## Calculated volume per atom, maximum zone-centre phonon frequency without LO shift and density of crystals of four elements

The 12 crystals of four elements in the table below are compared by their volume per atom, maximum zone-centre phonon frequency without LO shift and density, which were computed with UPET at the PET-MAD-S 1.6 level. It should be said that the mean atomic mass does not come from the calculations but simply from the formula of each crystal.

| crystal | structure | mean atomic mass (u) | volume per atom (Å³) | max. phonon at Γ, no LO shift (cm⁻¹) | density (g/cm³) |
|---|---|---|---|---|---|
| Mg3Zn3Se2S4 | P3m1 | 46.27 | 22.231 | 406.85 | 3.46 |
| ZrBN2Cl | I-4m2 | 33.10 | 13.835 | 1695.86 | 3.97 |
| Mg2Zn2Te3Se | Pmm2 | 80.14 | 29.270 | 286.62 | 4.55 |
| Cs2PtBr3F3 | Fmm2 | 84.18 | 28.828 | 538.35 | 4.85 |
| TaNb2VO10 | Pm | 41.26 | 13.482 | 968.11 | 5.08 |
| Ti4VC2N3 | R3m | 30.85 | 9.597 | 658.21 | 5.34 |
| Ge4As2IBr | Cm | 80.90 | 24.989 | 187.74 | 5.38 |
| GaIn3As2N2 | Pmm2 | 74.01 | 20.042 | 485.21 | 6.13 |
| Nb5Ge2SnC2 | R3m | 75.25 | 17.916 | 652.11 | 6.97 |
| Hf2SiGeO8 | C2/m | 48.81 | 10.499 | 856.51 | 7.72 |
| Zr2TaC2N | I4/mmm | 66.90 | 12.174 | 561.23 | 9.13 |
| TaWMo2As4 | Pmm2 | 107.05 | 16.479 | 284.96 | 10.79 |

The mean atomic mass and the maximum zone-centre phonon frequency without LO shift appear to be inversely linked, since a higher mean atomic mass generally comes with a lower maximum zone-centre phonon frequency without LO shift in this set. When Nb5Ge2SnC2 and Mg3Zn3Se2S4 are compared, the tendency is reversed: Nb5Ge2SnC2 has the higher mean atomic mass, 75.25 u against 46.27 u, yet its maximum zone-centre phonon frequency without LO shift is higher, 652.11 cm⁻¹ against 406.85 cm⁻¹. Likewise, when Cs2PtBr3F3 is compared with Mg2Zn2Te3Se, the mean atomic mass is higher for Cs2PtBr3F3 (84.18 u rather than 80.14 u), and yet its maximum zone-centre phonon frequency without LO shift is higher (538.35 cm⁻¹ rather than 286.62 cm⁻¹). Of all the crystals in the table, ZrBN2Cl has the highest maximum zone-centre phonon frequency without LO shift at 1695.86 cm⁻¹, while Ge4As2IBr has the lowest maximum zone-centre phonon frequency without LO shift at 187.74 cm⁻¹.